This table contains calculated values of the maximum atomic spin moment, change in volume per atom, gap between filled and empty levels and distance to the site's neighbours for 11 point defects in crystals that contain oxygen. The calculations were made with r2SCAN in the unnamed plane-wave code.

| crystal | crystal structure | defect | max. spin moment of an atom (μB) | change in volume (%) | gap between filled and empty levels (eV) | mean distance to neighbours (Å) |
|---|---|---|---|---|---|---|
| AgMo2BiO8 | I-4 | V-doped, cell of 24 atoms | 0.24 | -2.826 | 0.0 | 1.732 |
| K2Al2Sb2O7 | P-3m1 | Si-doped, cell of 26 atoms | 0.09 | -1.494 | 2.1 | 1.651 |
| CaV2O5 | Pmmn | Fe-doped, cell of 32 atoms | 3.74 | -0.082 | 0.1 | 1.770 |
| YScTa2O8 | P2 | 12.5% F | 0.13 | 0.304 | 0.4 | 2.232 |
| ZrHfTi2O8 | Cmm2 | Bi-doped, cell of 48 atoms | 0.12 | 1.380 | 0.2 | 2.190 |
| SiO2 | P3_221 | 16.7% Au | 0.27 | 3.245 | 0.3 | 1.957 |
| Ba2LaNbO6 | C2/m | P-doped, cell of 40 atoms | 0.50 | 3.278 | 0.8 | 2.538 |
| LaGaO3 | R-3c | Cd-doped, cell of 30 atoms | 0.13 | 3.739 | 0.0 | 2.155 |
| Al2O3 | R-3c | P-doped, cell of 40 atoms | 0.31 | 5.045 | 1.5 | 2.189 |
| WO3 | P4/ncc | Sc-doped, cell of 32 atoms | 1.23 | 5.894 | 0.0 | 2.030 |
| Sc2O3 | R-3c | 25% Pb | 0.18 | 7.898 | 0.1 | 2.400 |

Sorting by the maximum atomic spin moment does not bring the gap between filled and empty levels into any recognisable order.